### Band gaps across crystals of four elements

VASP 6.6.1 calculations with HSE06 give the band gaps of the 18 crystals of four elements listed here. Geometries come from an earlier relaxation with r2SCAN. The mean atomic mass is not a calculated result but follows from the formula.

```
crystal              mean atomic mass (u)  band gap (eV)
LiAlC2O6 (R-3)                      15.39          6.753
LuYAl2O6 (Imm2)                     41.38          6.216
LaYAl2O6 (Imm2)                     37.78          5.717
LaYMgO4 (Aem2)                      45.16          5.378
La3Y3Ta2O14 (Pm)                    57.70          5.074
LaYAl2O6 (P4/mmm)                   37.78          4.609
Li2TaNbO6 (R-3)                     38.37          4.200
La3ScAl4O12 (Im-3m)                 38.08          3.867
HfTiPb2O6 (P4/mmm)                  73.68          2.862
K2LiVS4 (Fddd)                      33.04          2.591
Sc2AlInN4 (Cmmm)                    35.97          2.073
YScInN3 (I4mm)                      48.45          1.732
Al3SbAsP (Imm2)                     51.43          1.716
Al5Ga2In3As10 (Pm)                  68.40          1.469
AlGa3TlP5 (R3m)                     59.54          1.431
ZnCd3HgSe5 (Cc)                     99.81          1.277
Ag3Bi2SbSe6 (P-3m1)                111.43          0.498
CsCd4AsN2 (P4/mmm)                  85.69          0.000
```

LiAlC2O6 has the largest band gap (6.753 eV), CsCd4AsN2 the smallest (0.000 eV). Crystals with a larger band gap mostly have a lower mean atomic mass. Compared with K2LiVS4, LuYAl2O6 has a larger band gap, 6.216 eV against 2.591 eV, but a higher mean atomic mass, 41.38 u against 33.04 u.